### Crystals of space group Pmn2_1: maximum zone-centre phonon frequency without LO shift, lattice parameter a, minimum direct gap and density

The table below lists the maximum zone-centre phonon frequency without LO shift, lattice parameter a, minimum direct gap and density of 7 crystals of space group Pmn2_1, all calculated with rVV10 in the unnamed code.

| crystal | max. phonon at Γ, no LO shift (cm⁻¹) | a (Å) | minimum direct gap (eV) | density (g/cm³) |
|---|---|---|---|---|
| WMoO6 | 1010.61 | 3.745 | 2.2 | 6.1 |
| GeSnO2 | 610.06 | 3.294 | 2.0 | 5.0 |
| Ge2BrN | 561.76 | 3.512 | 1.1 | 4.9 |
| SnO | 463.61 | 3.409 | 2.1 | 5.7 |
| Ge2SeS | 285.26 | 3.834 | 1.1 | 4.5 |
| Sn2SeS | 241.99 | 4.157 | 1.0 | 5.3 |
| GeSnTe2 | 164.27 | 4.399 | 0.4 | 5.8 |

Of all the crystals in the table, WMoO6 has the highest density at 6.1 g/cm³, while Ge2SeS has the lowest density at 4.5 g/cm³. Knowing the minimum direct gap of a crystal here tells you little about its density. If we split the table, the 4 crystals that contain germanium come to a mean density of 5.0 g/cm³, against 5.7 g/cm³ for all others.